### Calculated mean nearest-neighbour distance and density of crystals that contain fluorine

For 7 crystals that contain fluorine, the table gives the mean nearest-neighbour distance and density as obtained from PET-OMat-S calculations carried out with UPET.

| crystal | mean nearest-neighbour distance (Å) | density (g/cm³) |
|---|---|---|
| LiF (wurtzite) | 1.885 | 2.1 |
| NaCu3F7 (C2/c) | 1.954 | 4.2 |
| LiAgF2 (I-42d) | 2.001 | 4.6 |
| MnCuF4 (Cmmm) | 2.013 | 4.3 |
| VClF2 (P4/mmm) | 2.078 | 2.8 |
| Zr2Pb2N3F3 (Pmmm) | 2.284 | 7.5 |
| Cs2VTlF6 (Fm-3m) | 2.333 | 5.1 |

The mean nearest-neighbour distance and the density go roughly hand in hand: a larger mean nearest-neighbour distance usually comes with a higher density. An exception is found in VClF2 and LiAgF2, where the crystal with the larger mean nearest-neighbour distance, VClF2 (2.078 Å against 2.001 Å), has the lower density, 2.8 g/cm³ against 4.6 g/cm³. The density ranges from 2.1 g/cm³ for LiF to 7.5 g/cm³ for Zr2Pb2N3F3.